# Calculated ionisation energy, band gap and electron affinity for a set of films with (110) faces

For 9 films with (110) faces, the ionisation energy, band gap and electron affinity given below were computed with VASP at the LDA level. The crystal structures were relaxed beforehand with PBEsol.

| crystal | crystal structure | film | ionisation energy (eV) | band gap (eV) | electron affinity (eV) |
|---|---|---|---|---|---|
| PtSnS4(110) | Imma | 5.1 Å | 5.83 | 0.30 | 5.5 |
| GeSe2(110) | I-42d | 8.1 Å | 6.20 | 1.41 | 4.8 |
| Hg2TeSe(110) | Pmc2_1 | 7.8 Å | 5.27 | 0.55 | 4.7 |
| InN(110) | zinc blende | 3.5 Å | 5.79 | 1.15 | 4.6 |
| SiS2(110) | I-42d | 9.7 Å | 6.87 | 2.35 | 4.5 |
| SiGe(110) | zinc blende | 7.9 Å, H-capped | 4.70 | 1.15 | 3.6 |
| MgO(110) | rock salt | 8.9 Å | 4.98 | 2.05 | 2.9 |
| CaH2(110) | fluorite | 11.4 Å | 3.03 | 0.38 | 2.7 |
| Cs3I2Br(110) | P4/mmm | 12.5 Å | 5.26 | 3.49 | 1.8 |

A larger electron affinity is, for the most part, accompanied by a higher ionisation energy. One departure from the trend concerns PtSnS4(110) and SiS2(110): the electron affinity of PtSnS4(110) is larger (5.5 eV versus 4.5 eV), yet its ionisation energy (5.83 eV) is lower than that of SiS2(110) (6.87 eV). The electron affinity ranges from 1.8 eV for Cs3I2Br(110) to 5.5 eV for PtSnS4(110).